**Density, Fermi velocity and mean nearest-neighbour distance of crystals of the CsCl type that contain scandium**

Here are calculated values for 7 crystals of the CsCl type that contain scandium, covering density, Fermi velocity and mean nearest-neighbour distance, obtained with PBEsol using Quantum ESPRESSO. The mean atomic mass does not depend on the calculations at all, as it is fixed by the formula.

```
crystal	mean atomic mass (u)	density (g/cm³)	mean Fermi velocity (×10⁵ m/s)	mean nearest-neighbour distance (Å)
LiSc	26	2.10	2.4	2.9892
MgSc	35	2.54	3.2	3.0851
ScAl	36	3.20	4.5	2.8949
ScZn	55	5.12	3.4	2.8529
ScPd	76	7.24	6.3	2.8256
ScCd	79	6.17	3.3	3.0191
ScAu	121	10.65	5.2	2.9043
```

As a rough rule in this table, the density is higher for crystals whose Fermi velocity is higher, although not every pair follows it. The trend breaks for ScAl relative to ScCd, where a higher Fermi velocity (4.5 ×10⁵ m/s rather than 3.3 ×10⁵ m/s) comes with a density that is lower, namely 3.20 g/cm³ rather than 6.17 g/cm³.